**Table of density, maximum zone-centre phonon frequency without LO shift and minimum optical phonon frequency for crystals of space group P3m1 that contain nitrogen**

The density, maximum zone-centre phonon frequency without LO shift and minimum optical phonon frequency given here for 10 crystals of space group P3m1 that contain nitrogen are calculated values, obtained with LDA in CP2K.

\begin{tabular}{lrrr}
\hline
crystal & density (g/cm³) & max. phonon at Γ, no LO shift (cm⁻¹) & min. optical phonon at Γ (cm⁻¹) \\
\hline
YAl2GaN4 & 4.618 & 803.4 & 63.28 \\
Al2GaInN4 & 5.245 & 801.0 & 84.38 \\
Al3SbAsN & 4.133 & 671.2 & 47.82 \\
ScAlN2 & 3.483 & 667.3 & 217.93 \\
GaSbN2 & 5.875 & 653.8 & 69.32 \\
ScGaN2 & 4.739 & 631.9 & 147.08 \\
Ga3SbPN & 5.421 & 576.1 & 45.58 \\
In3P2N & 5.412 & 507.2 & 44.76 \\
In2PN & 5.764 & 502.3 & 58.27 \\
In2AsN & 6.339 & 489.5 & 48.34 \\
\hline
\end{tabular}

With 6.339 g/cm³, the density of In2AsN is the highest in the table. That of ScAlN2, 3.483 g/cm³, is the lowest. In most cases, the maximum zone-centre phonon frequency without LO shift is lower where the density is higher. One departure is seen for GaSbN2, whose density of 5.875 g/cm³ is higher than the 5.412 g/cm³ of In3P2N, while its maximum zone-centre phonon frequency without LO shift of 653.8 cm⁻¹ is higher than the 507.2 cm⁻¹ of In3P2N. A similar exception is presented by YAl2GaN4 in comparison with ScAlN2. Although a higher density is computed for YAl2GaN4 (4.618 g/cm³, against 3.483 g/cm³ for ScAlN2), a maximum zone-centre phonon frequency without LO shift of 803.4 cm⁻¹ is obtained, which is higher than the value of 667.3 cm⁻¹ for ScAlN2. The mean density is 4.370 g/cm³ among the 4 crystals that contain aluminium and 5.592 g/cm³ among the others. The volumes given by LDA tend to fall slightly short of measured values. As a result, densities come out slightly too high. These results do not indicate whether every crystal listed can be made, and some of the crystals exist only on paper.